Using VASP with PBEsol, we obtained the mean nearest-neighbour distance, density and shear modulus of 8 crystals of two elements, listed in the table below.

| crystal | mean nearest-neighbour distance (Å) | density (g/cm³) | shear modulus (GPa) |
|---|---|---|---|
| TaPd2 (Immm) | 2.7615 | 14.278 | 86.9 |
| Co3Cu (P4/mmm) | 2.4357 | 9.396 | 90.5 |
| NbZn (P4/mmm) | 2.7963 | 8.476 | 70.4 |
| PdSi (CsCl type) | 2.6165 | 8.099 | 30.6 |
| InAs (Immm) | 2.8268 | 6.962 | 27.4 |
| RbI (CsCl type) | 3.7722 | 4.267 | 7.8 |
| Li3Ag (Fm-3m) | 2.7586 | 3.306 | 8.2 |
| Sr3Li (Cu3Au type) | 3.9971 | 2.480 | 4.8 |

The density and the shear modulus tend to move together. Where the density is higher, the shear modulus is mostly higher too. An exception appears between TaPd2 (density 14.278 g/cm³, shear modulus 86.9 GPa) and Co3Cu (density 9.396 g/cm³, shear modulus 90.5 GPa). The density is higher for TaPd2, but its shear modulus is lower.